Results for crystals of three elements: formation energy, volume per atom and maximum zone-centre phonon frequency without LO shift

With MACE-MPA-0 in MACE, the formation energy, volume per atom and maximum zone-centre phonon frequency without LO shift were calculated for 11 crystals of three elements, and the table collects the results.

| crystal | structure | formation energy (eV/atom) | volume per atom (Å³) | max. phonon at Γ, no LO shift (cm⁻¹) |
|---|---|---|---|---|
| NiCu2Pt | I4/mmm | -0.0703 | 12.73 | 216.4 |
| Al7Cu4Ru | Pmmm | -0.1492 | 16.16 | 434.0 |
| ScMnAu4 | C2/m | -0.4524 | 18.07 | 218.9 |
| V3Fe3Sn2 | P-6m2 | 0.0357 | 14.81 | 243.5 |
| Ba3GaO | Pm-3m | -1.1683 | 32.73 | 115.6 |
| NbGaC2 | R3m | 0.3690 | 13.53 | 494.2 |
| Nb3CN2 | R32 | -0.7345 | 11.19 | 505.9 |
| GaIn4P5 | R3m | -0.2493 | 25.61 | 336.7 |
| GaAl3N4 | P3m1 | -1.2270 | 10.94 | 823.1 |
| AlGa4N5 | C2/m | -0.2618 | 9.45 | 625.6 |
| ZrGe2Sn | P-4m2 | 0.2810 | 29.72 | 170.3 |

In the table, the largest volume per atom belongs to Ba3GaO (32.73 Å³) and the smallest volume per atom to AlGa4N5 (9.45 Å³). As a tendency, crystals whose volume per atom is larger have a lower maximum zone-centre phonon frequency without LO shift.

A counterexample is Al7Cu4Ru, whose volume per atom of 16.16 Å³ is larger than the 12.73 Å³ of NiCu2Pt, while its maximum zone-centre phonon frequency without LO shift, 434.0 cm⁻¹, is higher than the 216.4 cm⁻¹ found for NiCu2Pt. For the 3 crystals that contain nitrogen, the volume per atom averages 10.53 Å³. The remaining crystals average 20.42 Å³.